**Point defects in crystals that contain silicon compared by distance to the site's neighbours, change in volume per atom and substitution energy**

Here we compare distance to the site's neighbours, change in volume per atom and substitution energy for 11 point defects in crystals that contain silicon. The values come from calculations with PET-OMat-S, run in UPET 0.3.1.

| crystal | crystal structure | defect | mean distance to neighbours (Å) | change in volume (%) | substitution energy (eV) |
|---|---|---|---|---|---|
| ThLaPt4Si4 | Cmmm | As-doped, cell of 30 atoms | 2.793 | 2.04 | 0.193 |
| ReSi | P2_13 | Ru-doped, cell of 32 atoms | 2.743 | −0.20 | −0.619 |
| SiGe | wurtzite | Sb-doped, cell of 36 atoms | 2.601 | 1.38 | 0.698 |
| NbPt4MoSi6 | Pm | Zn-doped, cell of 24 atoms | 2.569 | −0.13 | 1.665 |
| Si2Ge | P3m1 | P-doped, cell of 36 atoms | 2.358 | −0.87 | 0.083 |
| Si7Ge6Sn | R3m | B-doped, cell of 42 atoms | 2.166 | −2.02 | 0.857 |
| Sc2Si2O7 | C2/m | Ti-doped, cell of 33 atoms | 2.065 | −0.94 | 2.186 |
| Si2GeSnC2 | P3m1 | Al-doped, cell of 36 atoms | 1.970 | 0.04 | 0.061 |
| SiC | R3m | N-doped, cell of 40 atoms | 1.922 | −0.67 | −1.098 |
| Si3Ge3N8 | Pm | B-doped, cell of 28 atoms | 1.648 | −2.30 | 2.766 |
| Th2SiGeO8 | I-4m2 | B-doped, cell of 48 atoms | 1.531 | −2.13 | 0.081 |

- Distance to the site's neighbours spans from 1.531 Å for B-doped Th2SiGeO8 to 2.793 Å for As-doped ThLaPt4Si4. So As-doped ThLaPt4Si4 has the largest distance to the site's neighbours and B-doped Th2SiGeO8 the smallest distance to the site's neighbours.
- Look at distance to the site's neighbours and change in volume per atom side by side. A larger distance to the site's neighbours usually comes with a larger change in volume per atom.
- Take P-doped Si2Ge and Al-doped Si2GeSnC2. P-doped Si2Ge has the larger distance to the site's neighbours, 2.358 Å against 1.970 Å. But its change in volume per atom is smaller, −0.87 % against 0.04 %.
- By distance to the site's neighbours, As-doped ThLaPt4Si4 and Ru-doped ReSi are almost equal (2.793 Å and 2.743 Å). By change in volume per atom, they are not: 2.04 % against −0.20 %.

Two points about the defects. They are neutral, and their energies assume atoms are exchanged with the pure elements.